# Table of change in volume per atom and distance to the site's neighbours for point defects in crystals that contain oxygen

In this exercise we look at 12 point defects in crystals that contain oxygen. Their change in volume per atom and distance to the site's neighbours were calculated with PET-OMat-S, using UPET 0.3.1, and are listed in the table.

\begin{tabular}{lrrrr}
\hline
crystal & crystal structure & defect & change in volume (\%) & mean distance to neighbours (Å) \\
\hline
GeO2 & P4\_2/mnm & Al-doped, cell of 24 atoms & -0.481 & 1.914 \\
SiO2 & P3\_221 & Na-doped, cell of 27 atoms & 5.739 & 2.255 \\
Ba3V2O8 & R-3m & Zr-doped, cell of 26 atoms & 3.993 & 1.961 \\
TiSiO4 & P2 & N-doped, cell of 36 atoms & -0.327 & 1.827 \\
Sr2MnO4 & I4/mmm & Cr-doped, cell of 28 atoms & 0.217 & 1.940 \\
GaInO3 & R3c & 25\% Zn & 1.423 & 2.134 \\
Mg2ZnO3 & P-3m1 & Al-doped, cell of 24 atoms & 1.708 & 2.024 \\
Ta3NbO10 & Cm & 10\% N & 1.011 & 1.949 \\
Ca2In2O5 & Ima2 & Sn-doped, cell of 36 atoms & 0.420 & 2.027 \\
Si2GeSnO8 & Pm & 12.5\% Al & 1.092 & 1.928 \\
ZrHfTi2O8 & Imm2 & Pd-doped, cell of 36 atoms & 0.335 & 2.038 \\
ZnI2O6 & P2\_1 & 12.5\% Si & -2.788 & 1.628 \\
\hline
\end{tabular}

In most cases, a crystal with a larger distance to the site's neighbours also has a larger change in volume per atom. Compare Pd-doped ZrHfTi2O8 with Zr-doped Ba3V2O8. The distance to the site's neighbours of Pd-doped ZrHfTi2O8 is larger (2.038 Å against 1.961 Å), while its change in volume per atom is smaller (0.335 % against 3.993 %). Take Zr-doped Ba3V2O8 (distance to the site's neighbours 1.961 Å, change in volume per atom 3.993 %) and Cr-doped Sr2MnO4 (distance to the site's neighbours 1.940 Å, change in volume per atom 0.217 %): nearly the same distance to the site's neighbours, but clearly different change in volume per atom.